Using revPBE+D3(BJ) in CP2K, we obtained the maximum gap near the Fermi level and maximum atomic spin moment of 8 point defects in crystals that contain oxygen. The table shows them. We used structures relaxed with PBE.

```
crystal     crystal structure                                      defect  max. gap near the Fermi level (eV)  max. spin moment of an atom (μB)
SiO2                     C2/c                  Al-doped, cell of 24 atoms                                5.86                              0.24
Si2N2O                 Cmc2_1                Si vacancy, cell of 29 atoms                                4.66                              0.95
SiGeO4                   Pnc2                  Ga-doped, cell of 24 atoms                                2.79                              0.16
MgO                 rock salt            H interstitial, cell of 33 atoms                                2.03                              0.68
Mg3AlGaO6                 R3m                   N-doped, cell of 44 atoms                                1.57                              0.85
MgZn2O3                Cmc2_1                   N-doped, cell of 24 atoms                                1.04                              0.56
MgZn3Cd2O6                 C2  Zn vacancy (site 1 of 2), cell of 35 atoms                                0.79                              0.32
MgZn2CdO4                  Pm                                      25% Cu                                0.63                              0.80
```

Maximum gap near the Fermi level and maximum atomic spin moment vary without a clear pattern across the table. On average, the maximum gap near the Fermi level is 4.44 eV for the 3 crystals that contain silicon. For the rest, it is 1.21 eV.